Computed volume per atom and density for crystals that contain zinc

We used LAMMPS with rigid-ion Morse to calculate the volume per atom and density of 12 crystals that contain zinc. The table shows the values.

| crystal | structure | volume per atom (Å³) | density (g/cm³) |
|---|---|---|---|
| MgZn2O3 | P6_3mc | 11.771 | 4.774 |
| MgZnO2 | Pmmn | 9.288 | 5.439 |
| MgZn2O3 | R3 | 11.771 | 4.774 |
| MgZnO2 | Fmm2 | 11.885 | 4.250 |
| Ca2ZnO3 | Immm | 12.180 | 4.397 |
| ZnNi4O5 | R-3m | 9.165 | 6.888 |
| Mg5ZnO6 | P31m | 11.993 | 3.264 |
| Mg2Zn2CoO5 | Imm2 | 9.338 | 5.660 |
| MgZnO2 | Pna2_1 | 11.851 | 4.263 |
| Mg3ZnO4 | I4/mmm | 9.409 | 4.463 |
| Mg5Zn3O8 | I4/mmm | 9.348 | 4.948 |
| MgZnO2 | Fd-3m | 9.286 | 5.440 |

Ca2ZnO3 has the largest volume per atom, at 12.180 Å³, and ZnNi4O5 the smallest, at 9.165 Å³. The volume per atom tends to be smaller in crystals whose density is higher.

The tendency does not hold for Ca2ZnO3 and MgZnO2 (Fmm2). Although the density of Ca2ZnO3 is higher (4.397 g/cm³ against 4.250 g/cm³), its volume per atom is larger (12.180 Å³ against 11.885 Å³). Ca2ZnO3 has a larger volume per atom than MgZnO2 (Fmm2) but is still denser. The reason is the mass of its atoms. Their mean mass is 32.26 u, compared with 30.42 u for MgZnO2 (Fmm2).